Computed density and volume per atom for a set of crystals that contain boron

We start with 19 crystals that contain boron. Their density and volume per atom were calculated with PBE in VASP, and the table shows the results. The mean atomic mass was not obtained from the calculations but simply worked out from each formula.

| crystal | density (g/cm³) | volume per atom (Å³) | mean atomic mass (u) |
|---|---|---|---|
| BeB12 (Pm-3m) | 1.94 | 9.2 | 10.67 |
| Na3LiB5 (P-62m) | 1.85 | 13.0 | 14.44 |
| CaB6 (R-3m) | 1.74 | 14.3 | 14.99 |
| MgB (P2_13) | 2.22 | 13.1 | 17.56 |
| MgB (CsCl type) | 2.41 | 12.1 | 17.56 |
| Be4B2Se (P6/mmm) | 2.14 | 15.2 | 19.52 |
| Na3GeBH2 (P4/mmm) | 1.92 | 19.1 | 22.06 |
| RuB4 (P6/mmm) | 5.40 | 8.9 | 28.86 |
| ZrB2 (P4_2/nnm) | 3.51 | 17.8 | 37.61 |
| Ru3B5 (P-6m2) | 7.96 | 9.3 | 44.66 |
| B3As4 (P-42m) | 4.73 | 16.7 | 47.45 |
| B3Sb2P (P-6m2) | 5.08 | 16.7 | 51.15 |
| Sr3B2 (P6/mmm) | 3.32 | 28.4 | 56.90 |
| SrAg2B2 (I4/mmm) | 6.76 | 16.0 | 65.00 |
| Zr4B (P6/mmm) | 3.94 | 31.7 | 75.14 |
| Ba3B2 (P-6m2) | 4.37 | 32.9 | 86.72 |
| Pd4B (P6/mmm) | 8.39 | 17.3 | 87.30 |
| BBi (P6_3mc) | 8.69 | 21.0 | 109.89 |
| B2Bi3 (R-3m) | 9.69 | 22.2 | 129.71 |

Ba3B2 stands out with the largest volume per atom in the table (32.9 Å³), while the smallest volume per atom belongs to RuB4 (8.9 Å³). As a rule, though not without exceptions, the crystals whose volume per atom is larger also have a higher mean atomic mass. Look at CaB6 and RuB4 to see that the rule is not strict: CaB6 has a larger volume per atom (14.3 Å³ against 8.9 Å³), but a lower mean atomic mass (14.99 u against 28.86 u). Another exception is found with Na3GeBH2 and SrAg2B2. Na3GeBH2 has the larger volume per atom of the two (19.1 Å³ against 16.0 Å³), yet its mean atomic mass is lower than that of SrAg2B2 (22.06 u against 65.00 u).